I calculated the band gaps of 9 crystals of three elements with BLYP+D3, using SIESTA 5.4.2, and put the results in the table below. The crystal structures come from a prior r2SCAN relaxation. I didn't compute the mean atomic mass. It is simply worked out from the formula.

```json
[
  {"crystal": "Mg2ZnO3", "structure": "P-6m2", "mean atomic mass (u)": 27, "band gap (eV)": 2.18},
  {"crystal": "Mg2ZnO3", "structure": "P-3m1", "mean atomic mass (u)": 27, "band gap (eV)": 2.58},
  {"crystal": "LuAlO3", "structure": "R3c", "mean atomic mass (u)": 50, "band gap (eV)": 5.41},
  {"crystal": "InAlN2", "structure": "Cm", "mean atomic mass (u)": 42, "band gap (eV)": 1.45},
  {"crystal": "CaZnO2", "structure": "R-3m", "mean atomic mass (u)": 34, "band gap (eV)": 2.51},
  {"crystal": "Al4GaSb5", "structure": "R3m", "mean atomic mass (u)": 79, "band gap (eV)": 0.67},
  {"crystal": "Mg2ZnO3", "structure": "P6_3/mmc", "mean atomic mass (u)": 27, "band gap (eV)": 2.45},
  {"crystal": "CaCu2O4", "structure": "I4_1/a", "mean atomic mass (u)": 33, "band gap (eV)": 0.65},
  {"crystal": "AlInO3", "structure": "R3c", "mean atomic mass (u)": 38, "band gap (eV)": 2.55}
]
```

I get the largest band gap for LuAlO3, 5.41 eV, and the smallest band gap for CaCu2O4, 0.65 eV. The mean atomic mass tells you little about the band gap in this table. I don't see a consistent pattern.

Measured band gaps are usually larger than those from BLYP+D3.